Calculated values of maximum gap near the Fermi level, distance to the site's neighbours and change in volume per atom for point defects in crystals that contain hafnium

For 7 point defects in crystals that contain hafnium, we calculated the maximum gap near the Fermi level, distance to the site's neighbours and change in volume per atom with PBEsol, using the unnamed plane-wave code. The results are given below.

```
crystal,crystal structure,defect,max. gap near the Fermi level (eV),mean distance to neighbours (Å),change in volume (%)
HfNb3O6,R-3,"Se-doped, cell of 40 atoms",0.8,2.53,2.4
ThHf2O6,P-31m,2.78% N,3.2,2.23,0.3
Hf3N2O3,Cmcm,"Ti-doped, cell of 32 atoms",2.5,2.03,-1.5
HfGe2N4,Cc,"C-doped, cell of 28 atoms",1.0,1.95,1.0
HfSnO4,P-42_1m,"Ge-doped, cell of 24 atoms",2.1,1.94,-3.1
Hf3TiO8,P-43m,"Nb-doped, cell of 48 atoms",3.4,1.93,0.3
HfSiO4,P-6m2,"N-doped, cell of 36 atoms",3.4,1.71,0.6
```

A larger maximum gap near the Fermi level is, in most cases, accompanied by a smaller distance to the site's neighbours. The trend does not hold for ThHf2O6 with 2.78% N and C-doped HfGe2N4. Although the maximum gap near the Fermi level of ThHf2O6 with 2.78% N is larger (3.2 eV compared with 1.0 eV), its distance to the site's neighbours is larger, at 2.23 Å against 1.95 Å.